Calculated minimum optical phonon frequency and electronic permittivity for a set of crystals that contain indium

The table lists the minimum optical phonon frequency and electronic permittivity of 10 crystals that contain indium, calculated at the PBEsol level with the unnamed plane-wave code.

| crystal | min. optical phonon at Γ (cm⁻¹) | electronic relative permittivity |
|---|---|---|
| In4SeS3 (Pm) | 39 | 11.34 |
| Sc2InBN4 (R-3m) | -515 | 10.21 |
| Al3Ga2InP6 (Pm) | 59 | 9.50 |
| Y3InN4 (C2/m) | 96 | 9.36 |
| Y2InN3 (P-3m1) | 95 | 9.15 |
| Al3InN4 (C2/m) | 181 | 6.13 |
| Al3InN4 (P3m1) | 94 | 5.37 |
| YIn3O6 (R3) | 128 | 4.76 |
| Sc2InF9 (Cmmm) | 65 | 2.21 |
| YInF6 (P4/mmm) | 36 | 2.08 |

The highest minimum optical phonon frequency in the table, 181 cm⁻¹, belongs to Al3InN4 (C2/m), and the lowest, -515 cm⁻¹, to Sc2InBN4. The minimum optical phonon frequency and the electronic permittivity do not appear to be correlated in any systematic way for these crystals. The minimum optical phonon frequency of Y2InN3 (95 cm⁻¹) is close to that of Al3InN4 (P3m1) (94 cm⁻¹), whereas their electronic permittivity values, 9.15 and 5.37, are distinctly different.

The phonon frequencies are tabulated with imaginary values reported as negative numbers. Any such value signals that the structure is not stable in this configuration.